For this table we took 9 crystals that contain hafnium and ran PBE calculations in GPAW 26.7.0 to get their minimum direct gaps. All the crystal structures had been relaxed beforehand with PBEsol, and those were the structures the calculations used. Mean atomic mass was taken straight from the formula rather than from the calculations.

```
crystal            mean atomic mass (u)  minimum direct gap (eV)
HfSn3O8 (C2/m)                       55                      2.0
BaSrHf2O6 (Fm-3m)                    68                      3.7
Ba3HfSn2O9 (Cmmm)                    65                      2.6
HfWO5 (Pmn2_1)                       63                      0.9
MgZrHfPbO6 (I-4)                     60                      3.2
Hf3SnO8 (Amm2)                       65                      3.2
HfSi2C3 (P3m1)                       45                      1.1
HfTi2GeO8 (Pm)                       40                      3.5
Mg4HfGeO8 (P3m1)                     34                      3.6
```

Here minimum direct gap did not follow mean atomic mass in either direction in any clear way. Of all the crystals, BaSrHf2O6 had the largest minimum direct gap, 3.7 eV, and HfWO5 had the smallest minimum direct gap, 0.9 eV. We should keep in mind that calculations of this kind do not settle whether all of these crystals can be made. Some are known only on paper.